What you see in the table are the outward shift of the neighbours and maximum shift of a host atom of 9 point defects in crystals that contain cadmium, calculated with rev-vdW-DF2 using VASP 6.6.1.

```
crystal    crystal structure                                                     defect  mean outward shift of neighbours (Å)  max. shift of a host atom (Å)
CdPbSeS                  R3m                                S vacancy, cell of 27 atoms                                 −0.01                          0.185
CdPbBr4                 P2/m                               Pb vacancy, cell of 23 atoms                                 −0.04                          0.210
CdH2O2                 P-3m1                                H vacancy, cell of 29 atoms                                 −0.01                          0.390
Al2CdSnO6              P-3m1                 O vacancy (next to 3 Al), cell of 29 atoms                                 −0.04                          0.439
Mg2CdSnO4                 Pm  O vacancy (next to 1 Cd, 1 Mg and 2 Sn), cell of 31 atoms                                 −0.09                          0.477
Tl4CdCl4O             I4/mmm                               Tl vacancy, cell of 29 atoms                                  0.24                          0.497
CdPbSe2                 P3m1                 Se vacancy (site 2 of 4), cell of 31 atoms                                 −0.54                          0.547
ZnCdH4O4                P2/m                  O vacancy (3-fold site), cell of 29 atoms                                 −0.89                          1.054
ZnCdHgS3                  C2                  S vacancy (site 4 of 4), cell of 23 atoms                                 −0.16                          1.073
```

The maximum shift of a host atom is largest for the S vacancy in ZnCdHgS3 (1.073 Å) and smallest for the S vacancy in CdPbSeS (0.185 Å). The outward shift of the neighbours and the maximum shift of a host atom mostly pull in opposite directions here. Where the outward shift of the neighbours is larger, the maximum shift of a host atom is usually smaller. Not every pair fits. For the Tl vacancy in Tl4CdCl4O the outward shift of the neighbours is 0.24 Å and for the Pb vacancy in CdPbBr4 it is −0.04 Å, so the Tl vacancy in Tl4CdCl4O is ahead there. Its maximum shift of a host atom, however, is larger: 0.497 Å for the Tl vacancy in Tl4CdCl4O, 0.210 Å for the Pb vacancy in CdPbBr4. The 3 crystals that contain lead have a mean maximum shift of a host atom of 0.314 Å. For the rest, the mean is 0.655 Å.